Mean nearest-neighbour distance and surface energy across films that contain nickel

We run MACE-MPA-0 calculations in MACE on 9 films that contain nickel and collect their mean nearest-neighbour distance and surface energy in the table below.

| crystal | crystal structure | film | mean nearest-neighbour distance (Å) | surface energy (J/m²) |
|---|---|---|---|---|
| CoNiB2(100) | Pmn2_1 | 4.5 Å | 1.9392 | 2.5 |
| Ti2Ni2SiGe(010) | P2_1/m | 3.7 Å | 2.3557 | 2.0 |
| Al4Ni3Pt(100) | Cmmm | 8.7 Å | 2.4876 | 1.9 |
| AlNi(11-20) | R-3m | 6.8 Å | 2.4476 | 1.6 |
| MgNi2P(100) | Pnma | 6.4 Å | 2.3365 | 1.5 |
| TiNiSi4(101) | P4/mmm | 9.5 Å | 2.3761 | 1.3 |
| NiRu2Si2Ge(110) | P4/mmm | 8.4 Å | 2.4441 | 1.0 |
| Al3Ni(111) | Cu3Au type | 13.3 Å | 2.6026 | 0.7 |
| Ni3Sn2Sb2(001) | C2/m | 10.4 Å | 2.5777 | 0.6 |

If we compare any two crystals, the one with the higher surface energy most often has the smaller mean nearest-neighbour distance. Compare Al4Ni3Pt(100) with TiNiSi4(101). With 1.9 J/m² against 1.3 J/m², Al4Ni3Pt(100) has the higher surface energy, yet its mean nearest-neighbour distance of 2.4876 Å comes out larger than the 2.3761 Å we find for TiNiSi4(101). The surface energy runs from 0.6 J/m² for Ni3Sn2Sb2(001) up to 2.5 J/m² for CoNiB2(100).